# Density, lattice parameter a and formation energy of crystals with the half-Heusler structure

For 13 crystals with the half-Heusler structure, the density, lattice parameter a and formation energy listed here come from calculations with MACE-MPA-0, carried out in MACE. The mean atomic mass listed in the table is not a result of the calculations. It follows directly from the chemical formula.

| crystal | density (g/cm³) | a (Å) | formation energy (eV/atom) | mean atomic mass (u) |
|---|---|---|---|---|
| ScAuSi | 7.66 | 6.16 | −0.634 | 90.0 |
| ScNiAs | 6.02 | 5.82 | −0.977 | 59.5 |
| HfSeO | 8.61 | 5.95 | −1.616 | 91.2 |
| ScAlAu | 7.01 | 6.34 | −0.590 | 89.6 |
| TiVSi | 4.02 | 5.94 | 0.337 | 42.3 |
| ScPdSn | 6.69 | 6.45 | −0.835 | 90.0 |
| YAuPb | 10.13 | 6.86 | −0.683 | 164.4 |
| LiAlGe | 3.29 | 5.99 | −0.262 | 35.5 |
| MgAuSn | 8.18 | 6.51 | −0.441 | 113.3 |
| KLiO | 2.00 | 5.90 | −1.127 | 20.7 |
| TiFeSb | 7.16 | 5.94 | −0.396 | 75.2 |
| KAgO | 4.65 | 6.15 | −0.445 | 54.3 |
| ScAuSn | 8.59 | 6.53 | −0.755 | 120.2 |

In most cases, the crystals with the higher mean atomic mass are also the ones with the larger lattice parameter a. The trend does not always hold. ScNiAs has a higher mean atomic mass than LiAlGe (59.5 u against 35.5 u), yet its lattice parameter a is smaller: 5.82 Å compared with 5.99 Å. The largest lattice parameter a in the table belongs to YAuPb, at 6.86 Å, while ScNiAs sits at the other end with 5.82 Å. Averaged over the 5 crystals that contain gold, the lattice parameter a comes to 6.48 Å. The remaining crystals average 6.02 Å.